The table below holds 7 crystals of space group R3m. Its columns give the minimum direct gaps. The values come from calculations with optB88-vdW in Quantum ESPRESSO. These calculations use structures that were relaxed with PBE+D3(BJ). The mean atomic mass is not a calculated result. It follows directly from the formula.

| crystal | mean atomic mass (u) | minimum direct gap (eV) |
|---|---|---|
| ZrHfI2N2 | 91.92 | 2.0 |
| WS2 | 82.65 | 1.9 |
| Ga3P3H2 | 38.01 | 1.4 |
| Ga2SeS | 62.62 | 1.0 |
| Mg2AsI | 62.61 | 0.9 |
| InSe | 96.90 | 0.2 |
| Mg2AsBr | 50.86 | 0.2 |

For these crystals, the minimum direct gap and the mean atomic mass appear unrelated.